**Data set of defect formation energy, maximum shift of a host atom, maximum gap near the Fermi level and outward shift of the neighbours for point defects in crystals that contain magnesium**

The table below contains 14 point defects in crystals that contain magnesium. For each of them it gives the defect formation energy, maximum shift of a host atom, maximum gap near the Fermi level and outward shift of the neighbours, which were calculated with PBE using VASP.

| crystal | crystal structure | defect | defect formation energy (eV) | max. shift of a host atom (Å) | max. gap near the Fermi level (eV) | mean outward shift of neighbours (Å) |
|---|---|---|---|---|---|---|
| MgO | zinc blende | O vacancy, cell of 31 atoms | 6.12 | 0.02 | 2.19 | 0.016 |
| MgZn3O4 | I-42m | Mg-on-Zn antisite (site 1 of 2), cell of 32 atoms | -2.43 | 0.02 | 1.40 | -0.022 |
| Mg2Zn3O5 | R3m | Zn-on-Mg antisite (site 2 of 2), cell of 30 atoms | 2.36 | 0.04 | 1.13 | 0.023 |
| MgZn3Te4 | P-43m | Zn-on-Mg antisite, cell of 32 atoms | 0.73 | 0.10 | 1.16 | -0.099 |
| LiMg6GaO8 | P4/mmm | Ga-on-Mg antisite (site 3 of 3), cell of 32 atoms | 4.01 | 0.14 | 2.01 | -0.056 |
| Mg3Zn2CdO6 | P3m1 | Cd-on-Zn antisite (site 1 of 2), cell of 36 atoms | 1.02 | 0.19 | 0.92 | 0.182 |
| MgZnCd2O4 | Pm | Zn-on-Cd antisite (site 2 of 2), cell of 32 atoms | -0.80 | 0.22 | 0.59 | -0.185 |
| MgZn5O6 | R3 | O vacancy (site 3 of 4), cell of 23 atoms | 3.76 | 0.25 | 1.35 | -0.192 |
| MgZnO2 | Pmc2_1 | O vacancy (site 1 of 2), cell of 31 atoms | 4.69 | 0.29 | 2.17 | -0.110 |
| Mg2Zn3S5 | R3m | S vacancy (site 1 of 5), cell of 29 atoms | 3.75 | 0.53 | 1.86 | -0.185 |
| MgCd4Se5 | R3m | Se vacancy (site 1 of 5), cell of 29 atoms | 2.86 | 0.71 | 0.97 | -0.226 |
| MgZn2CdS4 | Pm | S vacancy (next to 1 Cd, 2 Mg and 1 Zn), cell of 31 atoms | 3.30 | 0.84 | 2.03 | -0.219 |
| MgV2O6 | C2/m | V vacancy, cell of 26 atoms | 10.69 | 1.05 | 1.57 | -0.023 |
| MgMo2P2O10 | P1 | Mo vacancy (site 2 of 2), cell of 29 atoms | 0.83 | 1.93 | 1.40 | 0.166 |

As a general tendency, the maximum gap near the Fermi level is larger where the defect formation energy is higher. The Se vacancy in MgCd4Se5 and the Mg-on-Zn antisite in MgZn3O4 go against this tendency. The defect formation energy of the Se vacancy in MgCd4Se5 (2.86 eV) is higher than that of the Mg-on-Zn antisite in MgZn3O4 (-2.43 eV), yet its maximum gap near the Fermi level (0.97 eV) is smaller than the maximum gap near the Fermi level of the Mg-on-Zn antisite in MgZn3O4 (1.40 eV). Likewise, the V vacancy in MgV2O6 has a higher defect formation energy than the S vacancy in MgZn2CdS4 (10.69 eV and 3.30 eV), yet the maximum gap near the Fermi level of the V vacancy in MgV2O6 (1.57 eV) is smaller than the maximum gap near the Fermi level of the S vacancy in MgZn2CdS4 (2.03 eV). The maximum gap near the Fermi level ranges from 0.59 eV for the Zn-on-Cd antisite in MgZnCd2O4 to 2.19 eV for the O vacancy in MgO. For the 4 crystals in the table that contain cadmium, the maximum gap near the Fermi level averages 1.13 eV, while the remaining crystals average 1.62 eV.